Maximum gap near the Fermi level and defect formation energy for point defects in crystals that contain phosphorus

The values in the table are not measured but calculated: maximum gap near the Fermi level and defect formation energy for 7 point defects in crystals that contain phosphorus, obtained with PBEsol in the unnamed code.

| crystal | crystal structure | defect | max. gap near the Fermi level (eV) | defect formation energy (eV) |
|---|---|---|---|---|
| Al4Ga3AsP6 | R3m | Ga-on-Al antisite (site 3 of 4), cell of 56 atoms | 1.039 | 0.4 |
| BaSrCd4P4 | C2/m | Cu interstitial, cell of 31 atoms | 0.481 | 1.6 |
| HgP4 | P2_1/c | P-on-Hg antisite, cell of 40 atoms | 0.329 | 1.6 |
| Ga4SbAsP2 | I-4 | Ga-on-As antisite, cell of 40 atoms | 0.483 | 1.9 |
| GaP | wurtzite | P vacancy, cell of 35 atoms | 0.628 | 2.6 |
| Li3PSe2S2 | C2 | Li vacancy (site 1 of 2), cell of 31 atoms | 1.647 | 3.0 |
| AlGa5As3P3 | Cm | P vacancy (site 2 of 3), cell of 35 atoms | 0.267 | 3.3 |

Knowing the defect formation energy of a crystal here tells us little about its maximum gap near the Fermi level. In this set, no crystal has a maximum gap near the Fermi level above that of the Li vacancy in Li3PSe2S2 (1.647 eV), and none has one below that of the P vacancy in AlGa5As3P3 (0.267 eV).